The following 7 iodine-doped crystals that contain selenium are shown with substitution energy and maximum gap near the Fermi level. The calculations used r2SCAN+rVV10 and were run in the unnamed code.

\begin{tabular}{lrrrr}
\hline
crystal & crystal structure & defect & substitution energy (eV) & max. gap near the Fermi level (eV) \\
\hline
Ag3SeNO3 & R3c & I-doped, cell of 32 atoms & 2.6 & 0.96 \\
Mo3TeSeS4 & Cm & I-doped, cell of 45 atoms & 2.3 & 0.90 \\
HfCu2Se3 & C2/m & I-doped, cell of 24 atoms & 1.6 & 0.81 \\
CuBSe2 & I-42d & I-doped, cell of 32 atoms & 2.3 & 0.68 \\
Pb3SeS2 & I4/mmm & I-doped, cell of 30 atoms & 0.8 & 0.65 \\
Ge4TeSeS2 & Pm & I-doped, cell of 32 atoms & 0.5 & 0.46 \\
Ge4SnTe4Se & R3m & I-doped, cell of 30 atoms & 0.5 & 0.46 \\
\hline
\end{tabular}

Most pairs of crystals follow one pattern. The one with the larger maximum gap near the Fermi level also has the higher substitution energy. This does not hold for I-doped HfCu2Se3 and I-doped CuBSe2. I-doped HfCu2Se3 has the larger maximum gap near the Fermi level of the two, 0.81 eV against 0.68 eV. Its substitution energy of 1.6 eV is lower than the 2.3 eV of I-doped CuBSe2. The mean maximum gap near the Fermi level is 0.61 eV for the 3 crystals that contain tellurium and 0.78 eV for the rest. Each defect is neutral. Its energy assumes atoms are exchanged with the pure elements.